# Crystals that contain aluminium and their calculated maximum zone-centre phonon frequency without LO shift, effective electron mass and mean nearest-neighbour distance

We calculated the maximum zone-centre phonon frequency without LO shift, effective electron mass and mean nearest-neighbour distance of 15 crystals that contain aluminium with r2SCAN+D3(BJ), using the unnamed plane-wave code, and the results are collected in the following table.

| crystal | max. phonon at Γ, no LO shift (cm⁻¹) | electron mass (mₑ) | mean nearest-neighbour distance (Å) |
|---|---|---|---|
| AlBAsN (P-6m2) | 973.82 | 0.189 | 1.868 |
| YAl3O6 (R3) | 775.12 | 0.478 | 1.898 |
| Al2GaInN4 (P-42m) | 699.04 | 0.227 | 1.938 |
| LuYAl2O6 (Imm2) | 787.56 | 0.791 | 1.942 |
| InAlN2 (P3m1) | 732.80 | 0.176 | 1.945 |
| LaYAl2O6 (R32) | 778.23 | 1.163 | 1.983 |
| YSc2AlN4 (I4/mmm) | 562.15 | 0.292 | 2.136 |
| AlPSe2S2 (C2) | 536.47 | 0.669 | 2.145 |
| YScAlN3 (P3m1) | 688.97 | 0.307 | 2.211 |
| Zn2AlCuS4 (I-42m) | 444.48 | 0.221 | 2.277 |
| Al3AsP2 (P3m1) | 449.70 | 0.322 | 2.375 |
| AlGa2In3P6 (P31m) | 422.18 | 0.173 | 2.404 |
| Zn2Al2Se5 (P-3m1) | 477.86 | 0.303 | 2.434 |
| AlGaInAs3 (Imm2) | 370.33 | 0.075 | 2.481 |
| Al2Cd2Se5 (P-3m1) | 470.03 | 0.164 | 2.489 |

Of all entries, AlBAsN shows the highest maximum zone-centre phonon frequency without LO shift, 973.82 cm⁻¹, and AlGaInAs3 the lowest, 370.33 cm⁻¹. Crystals with a larger mean nearest-neighbour distance tend to have a lower maximum zone-centre phonon frequency without LO shift. Not all crystals follow this pattern. The mean nearest-neighbour distance is larger for LaYAl2O6 (1.983 Å) than for Al2GaInN4 (1.938 Å), whereas the maximum zone-centre phonon frequency without LO shift of LaYAl2O6 (778.23 cm⁻¹) is higher than that of Al2GaInN4 (699.04 cm⁻¹). Separating the 3 crystals that contain oxygen from the others gives mean values of the maximum zone-centre phonon frequency without LO shift of 780.30 cm⁻¹ and 568.99 cm⁻¹, respectively.